For this exercise I calculated the band gaps of 7 crystals that contain phosphorus with HSE06@PBE, running GPAW, and collected the results in the table below. All calculations start from structures relaxed with another method, PBEsol. The formula alone fixes the mean atomic mass, so this column does not depend on the calculations.

| crystal | structure | mean atomic mass (u) | band gap (eV) |
|---|---|---|---|
| RuP4 | P2_1/c | 44.99 | 1.35 |
| Al2B3As2P3 | Cm | 32.92 | 0.97 |
| BeSnP2 | I-42d | 47.42 | 1.52 |
| AlB3P4 | P-4m2 | 22.91 | 1.16 |
| Al4As3P | P3m1 | 45.46 | 2.35 |
| Al4In2As5P | Cm | 61.93 | 2.01 |
| Ga5InP6 | Pmm2 | 54.11 | 2.14 |

A higher mean atomic mass tends to come with a larger band gap here, although the pattern is not strict. Compare Al4In2As5P with Al4As3P: with mean atomic mass values of 61.93 u and 45.46 u, the mean atomic mass of Al4In2As5P is higher. Its band gap, however, is smaller, at 2.01 eV against 2.35 eV. The band gap ranges from 0.97 eV for Al2B3As2P3 up to 2.35 eV for Al4As3P.